**Comparing crystals of space group I-4m2 that contain carbon by band gap and volume per atom**

The table below lists the band gap and volume per atom of 12 crystals of space group I-4m2 that contain carbon, all calculated with LDA in CP2K.

```json
[
  {"crystal": "Si3GeC2", "band gap (eV)": 0.000, "volume per atom (Å³)": 12.762},
  {"crystal": "Si2SnC3", "band gap (eV)": 1.159, "volume per atom (Å³)": 11.633},
  {"crystal": "Si2CO2", "band gap (eV)": 2.634, "volume per atom (Å³)": 10.276},
  {"crystal": "Si9C", "band gap (eV)": 0.000, "volume per atom (Å³)": 17.354},
  {"crystal": "Ti4CN", "band gap (eV)": 0.000, "volume per atom (Å³)": 12.372},
  {"crystal": "Si2C3", "band gap (eV)": 1.117, "volume per atom (Å³)": 9.148},
  {"crystal": "Si4GeC5", "band gap (eV)": 1.407, "volume per atom (Å³)": 10.339},
  {"crystal": "Si5C", "band gap (eV)": 0.000, "volume per atom (Å³)": 15.943},
  {"crystal": "Si2PbC3", "band gap (eV)": 1.151, "volume per atom (Å³)": 12.056},
  {"crystal": "Ge5C", "band gap (eV)": 0.000, "volume per atom (Å³)": 17.950},
  {"crystal": "Si4C", "band gap (eV)": 0.000, "volume per atom (Å³)": 15.233},
  {"crystal": "Ti2CO2", "band gap (eV)": 0.697, "volume per atom (Å³)": 11.881}
]
```

Crystals with a larger volume per atom tend to have a smaller band gap, though not in every case. The trend does not hold for Si2SnC3 and Si2C3. With 11.633 Å³ against 9.148 Å³, Si2SnC3 is the one whose volume per atom is larger, but its band gap is larger (1.159 eV against 1.117 eV). The volume per atom barely differs between Si2CO2 (10.276 Å³) and Si4GeC5 (10.339 Å³), but the band gap clearly does, at 2.634 eV and 1.407 eV. As a rule, LDA slightly underestimates volumes, so its densities are slightly too high.